Table of volume per atom, density, Debye temperature and shear modulus for crystals that contain silver

Below are the volume per atom, density, Debye temperature and shear modulus of 10 crystals that contain silver, all calculated with MACE-MPA-0 using MACE.

| crystal | structure | volume per atom (Å³) | density (g/cm³) | elastic Debye temperature (K) | shear modulus (GPa) |
|---|---|---|---|---|---|
| In2Ag2Te3Se | Fmm2 | 33.5 | 5.6 | 147.7 | 11.3 |
| LiMg2Ag3 | P-3m1 | 17.9 | 5.9 | 223.3 | 17.9 |
| Al2NiAg | R-3m | 14.6 | 6.3 | 328.4 | 36.1 |
| Ag3SbO4 | P-43n | 16.0 | 6.6 | 151.9 | 8.4 |
| AlCoAg | P3m1 | 14.3 | 7.5 | 308.2 | 37.4 |
| Ag12Sn3Sb | Pmm2 | 19.6 | 9.4 | 174.4 | 18.4 |
| Co10AgPd3 | Pm | 12.6 | 9.6 | 423.1 | 84.0 |
| Ag4Hg4Pd | I4/mmm | 19.7 | 12.6 | 123.4 | 12.2 |
| Co2AgW | P4/mmm | 13.4 | 12.7 | 340.4 | 74.2 |
| AgAu2Pt | P2/m | 17.3 | 16.8 | 186.9 | 34.5 |

- Of the crystals in the table, Co10AgPd3 has the highest Debye temperature, at 423.1 K, and Ag4Hg4Pd has the lowest Debye temperature, at 123.4 K.
- Where the shear modulus is higher, the Debye temperature is mostly higher too.
- An exception to this is Ag4Hg4Pd. Its shear modulus (12.2 GPa) is higher than that of Ag3SbO4 (8.4 GPa), yet its Debye temperature (123.4 K) is lower than the 151.9 K of Ag3SbO4.
- The 3 crystals that contain cobalt have a mean Debye temperature of 357.2 K, the others a mean of 190.9 K.